## Degree of spin polarisation near the Fermi level and net spin moment per atom of crystals of three elements from calculation

Below are the calculated degree of spin polarisation near the Fermi level and net spin moment per atom of 16 crystals of three elements. All values come from PBE calculations in VASP. Before these calculations, all structures had been relaxed with PBEsol.

| crystal | structure | degree of spin polarisation (%) | net moment per atom (μB) |
|---|---|---|---|
| Ti3CN | R3m | 2 | 0.080 |
| ZnCoTe2 | R3m | 6 | 0.410 |
| MnNiTe2 | P-3m1 | 10 | 0.813 |
| Fe3NiB2 | Fmm2 | 17 | 0.997 |
| VMnC2 | Amm2 | 25 | 0.165 |
| MnGaPt | P6_3/mmc | 31 | 1.133 |
| Mn2NiO3 | P-3m1 | 32 | 1.583 |
| CoPdSi | Amm2 | 34 | 0.194 |
| Cr4CN3 | Cmmm | 40 | 0.842 |
| ZrVSe4 | P4/mmm | 50 | 0.326 |
| CoNiPt2 | Pmmm | 50 | 0.808 |
| CoNiPt2 | Cm | 56 | 0.807 |
| BaTi3O6 | P4/mmm | 56 | 0.173 |
| HfVS4 | R-3m | 65 | 0.293 |
| VNiSi | half-Heusler | 80 | 0.298 |
| Cs2CuF4 | I4/mmm | 99 | 0.143 |

Among these crystals, the degree of spin polarisation near the Fermi level is highest for Cs2CuF4, at 99 %, and lowest for Ti3CN, at 2 %. A plot of the net spin moment per atom against the degree of spin polarisation near the Fermi level would show no clear trend for this set.